Results: volume per atom and minimum direct gap for crystals of two elements

I ran PBE+D3(BJ) calculations in VASP 6.6.1 for 8 crystals of two elements and collected their volume per atom and minimum direct gap in the table below.

| crystal | structure | volume per atom (Å³) | minimum direct gap (eV) |
|---|---|---|---|
| CaF2 | fluorite | 13.7 | 7.5 |
| YF3 | Immm | 15.0 | 7.2 |
| ZnF2 | rutile | 12.0 | 3.4 |
| MgSe | wurtzite | 25.8 | 2.7 |
| AuCl | P4_2/ncm | 24.6 | 1.9 |
| BiS2 | C2/m | 23.2 | 1.3 |
| RuSe2 | Pnnm | 18.1 | 1.1 |
| In2O3 | R-3c | 13.0 | 1.1 |

Taking only the 3 crystals that contain fluorine, I get a mean minimum direct gap of 6.0 eV, against 1.6 eV for all other entries. Set side by side, the volumes per atom and minimum direct gaps of these crystals show no clear pattern.